## Calculated Fermi velocity, formation energy and density of states near the Fermi level of crystals of two elements

We calculate the Fermi velocity, formation energy and density of states near the Fermi level of 10 crystals of two elements with MS-B86bl, using VASP 6.6.1, and collect the results in the table below.

```
crystal	structure	mean Fermi velocity (×10⁵ m/s)	formation energy (eV/atom)	DOS within 0.2 eV of the Fermi level (states/eV per atom)
Al3Pt	Cu3Au type	6.802	-0.51	0.4
PtRu3	Cu3Au type	6.282	0.03	0.9
TiN	zinc blende	5.561	-1.33	0.4
Co3Pt	Cu3Au type	4.230	-0.14	0.7
Fe3Mo	Cu3Au type	4.061	0.14	0.7
NbFe3	Cu3Au type	3.842	0.03	0.7
MnCo	CsCl type	3.720	-0.16	0.7
Fe3Pt	Cu3Au type	3.137	-0.14	1.0
TiN	WC type	2.921	-1.32	0.5
CoSi	CsCl type	2.743	-0.44	0.5
```

As the formation energy rises, the density of states near the Fermi level tends to rise too. The tendency breaks for Fe3Mo and Fe3Pt. With 0.14 eV/atom against −0.14 eV/atom, the formation energy of Fe3Mo is higher, yet its density of states near the Fermi level (0.7 states/eV per atom) is lower than that of Fe3Pt (1.0 states/eV per atom). Of all entries, Fe3Mo shows the highest formation energy (0.14 eV/atom) and TiN (zinc blende) the lowest (−1.33 eV/atom).